### Crystals of space group Pmm2 that contain oxygen: maximum zone-centre phonon frequency without LO shift, minimum optical phonon frequency, band gap and volume per atom

The table below lists the maximum zone-centre phonon frequency without LO shift, minimum optical phonon frequency, band gap and volume per atom of 9 crystals of space group Pmm2 that contain oxygen. All values were calculated with PBE in GPAW 26.7.0.

```
crystal    max. phonon at Γ, no LO shift (cm⁻¹)  min. optical phonon at Γ (cm⁻¹)  band gap (eV)  volume per atom (Å³)
ScCuTeO                                   395.5                            46.94            0.0                 18.54
SrZr2PbO6                                 709.1                            48.83            3.3                 14.72
Ca2TiSnO6                                 757.3                            60.77            2.7                 12.99
BaCaHf2O6                                 753.8                            70.59            3.5                 14.62
SrTi2PbO6                                 745.4                            74.11            2.3                 13.89
ScCuSeO                                   413.6                            75.18            0.2                 16.36
CaTi2PbO6                                 759.0                            78.63            2.4                 13.60
BaCaZr2O6                                 717.2                            85.97            3.3                 14.75
ScCuSO                                    439.6                            88.21            0.2                 15.01
```

In most cases, a crystal with a higher maximum zone-centre phonon frequency without LO shift has a smaller volume per atom. An exception is BaCaHf2O6: its maximum zone-centre phonon frequency without LO shift is higher than that of SrTi2PbO6 (753.8 cm⁻¹ against 745.4 cm⁻¹), yet its volume per atom is larger (14.62 Å³ against 13.89 Å³).